Poisson's ratio and minimum optical phonon frequency for a set of crystals that contain indium

This table holds 16 crystals that contain indium. Each row gives the Poisson's ratio and minimum optical phonon frequency, calculated with MACE-MPA-0 in MACE.

```json
[
  {"crystal": "YSc2In3N6 (Cm)", "Poisson's ratio": 0.26, "min. optical phonon at Γ (cm⁻¹)": 84.5},
  {"crystal": "In3O4 (Fd-3m)", "Poisson's ratio": 0.36, "min. optical phonon at Γ (cm⁻¹)": 76.5},
  {"crystal": "Sc2AlInSe6 (R3)", "Poisson's ratio": 0.33, "min. optical phonon at Γ (cm⁻¹)": 52.8},
  {"crystal": "In2CS (P3m1)", "Poisson's ratio": 0.31, "min. optical phonon at Γ (cm⁻¹)": 50.5},
  {"crystal": "Ga4InP5 (R3m)", "Poisson's ratio": 0.28, "min. optical phonon at Γ (cm⁻¹)": 48.6},
  {"crystal": "AlGaIn2O6 (Imm2)", "Poisson's ratio": 0.32, "min. optical phonon at Γ (cm⁻¹)": 48.1},
  {"crystal": "InSb2BrO4 (P4/mmm)", "Poisson's ratio": 0.29, "min. optical phonon at Γ (cm⁻¹)": 47.6},
  {"crystal": "Ga3InSbAs3 (Cm)", "Poisson's ratio": 0.29, "min. optical phonon at Γ (cm⁻¹)": 47.4},
  {"crystal": "GaIn2Sb3 (I-4m2)", "Poisson's ratio": 0.30, "min. optical phonon at Γ (cm⁻¹)": 44.8},
  {"crystal": "In3As2P (P3m1)", "Poisson's ratio": 0.33, "min. optical phonon at Γ (cm⁻¹)": 41.5},
  {"crystal": "In2AgAu2 (P-3m1)", "Poisson's ratio": 0.41, "min. optical phonon at Γ (cm⁻¹)": 40.4},
  {"crystal": "In8NiAu (C222)", "Poisson's ratio": 0.40, "min. optical phonon at Γ (cm⁻¹)": 38.6},
  {"crystal": "Al4In2Sb3As3 (Cm)", "Poisson's ratio": 0.30, "min. optical phonon at Γ (cm⁻¹)": 38.3},
  {"crystal": "InCo4Bi (P-6m2)", "Poisson's ratio": 0.38, "min. optical phonon at Γ (cm⁻¹)": -60.7},
  {"crystal": "AlInSe3 (R-3c)", "Poisson's ratio": 0.39, "min. optical phonon at Γ (cm⁻¹)": -75.0},
  {"crystal": "Na5In3O4 (Cmmm)", "Poisson's ratio": 0.20, "min. optical phonon at Γ (cm⁻¹)": -94.5}
]
```

- At the top of the Poisson's ratio scale stands In2AgAu2, with 0.41. At the bottom stands Na5In3O4, with 0.20.
- We find no clear link between the minimum optical phonon frequency and the Poisson's ratio in these crystals.
- The minimum optical phonon frequency of In8NiAu is 38.6 cm⁻¹. The minimum optical phonon frequency of Al4In2Sb3As3 is 38.3 cm⁻¹, nearly the same. Yet the Poisson's ratio is 0.40 for In8NiAu and 0.30 for Al4In2Sb3As3.

Negative phonon frequencies in the table signal imaginary modes. An imaginary mode shows that this form of the structure is not stable.